This table covers 7 point defects in crystals that contain hafnium. For each, it gives the distance to the site's neighbours and maximum gap near the Fermi level. We calculated them with optB88-vdW in CP2K.

```
crystal	crystal structure	defect	mean distance to neighbours (Å)	max. gap near the Fermi level (eV)
Ba2ZrHfO6	P4/mmm	Ni-doped, cell of 40 atoms	2.00	2.1
HfTiGe2O8	Pmm2	6.25% Cl	2.51	1.3
HfS2	CdI2 type	Zr-doped, cell of 27 atoms	2.58	1.0
Hf2SeS3	P3m1	In-doped, cell of 24 atoms	2.64	0.6
HfSe2	CdI2 type	5.56% In	2.79	0.6
Hf3Se5S	–	Te-doped, sheet, cell of 36 atoms	2.90	0.7
ZrHf2S6	P-3m1	I-doped, cell of 36 atoms	2.96	0.7
```

In this table, the distance to the site's neighbours of I-doped ZrHf2S6 is the largest, at 2.96 Å. That of Ni-doped Ba2ZrHfO6 is the smallest, at 2.00 Å. Crystals with a larger maximum gap near the Fermi level mostly have a smaller distance to the site's neighbours. Te-doped Hf3Se5S and In-doped Hf2SeS3 break the pattern. The maximum gap near the Fermi level is 0.7 eV for Te-doped Hf3Se5S and 0.6 eV for In-doped Hf2SeS3. The distance to the site's neighbours is 2.90 Å for Te-doped Hf3Se5S and 2.64 Å for In-doped Hf2SeS3, so that of Te-doped Hf3Se5S is larger. Among these crystals, 4 contain sulfur. Their mean distance to the site's neighbours is 2.77 Å. For the rest it is 2.43 Å.